# Volume per atom and density of crystals of space group P1

The following table gives the volume per atom and density of 13 crystals of space group P1, as calculated with PBE in VASP 6.6.1. Values of the mean atomic mass were taken from the chemical formula and did not come from the calculations.

| crystal | mean atomic mass (u) | volume per atom (Å³) | density (g/cm³) |
|---|---|---|---|
| ZnH2I4 | 82.1 | 36.4 | 3.8 |
| In5Bi7Te5Se7 | 134.5 | 31.5 | 7.1 |
| GaSb3 | 108.8 | 31.0 | 5.8 |
| Zn5CdTe6 | 100.4 | 30.7 | 5.4 |
| GaIn3As4 | 89.2 | 28.2 | 5.3 |
| SnH2 | 40.2 | 24.0 | 2.8 |
| Ca4B3 | 27.5 | 22.5 | 2.0 |
| Pt9Ge8 | 137.5 | 17.9 | 12.7 |
| Li3ZrN | 25.2 | 14.5 | 2.9 |
| GaCu6Si | 59.9 | 12.6 | 7.9 |
| Ni8Si7 | 44.4 | 12.0 | 6.2 |
| Be | 9.0 | 7.9 | 1.9 |
| SiC7 | 14.0 | 6.9 | 3.4 |

On the whole, the volume per atom increased with the mean atomic mass, so that crystals with a higher mean atomic mass mostly had a larger volume per atom. An exception to this tendency was Pt9Ge8: its mean atomic mass was higher than that of ZnH2I4 (137.5 u against 82.1 u), yet its volume per atom was smaller (17.9 Å³ against 36.4 Å³). Another exception involved GaCu6Si and Ca4B3. Although GaCu6Si had the higher mean atomic mass, at 59.9 u against 27.5 u for Ca4B3, its volume per atom of 12.6 Å³ was smaller than the 22.5 Å³ found for Ca4B3.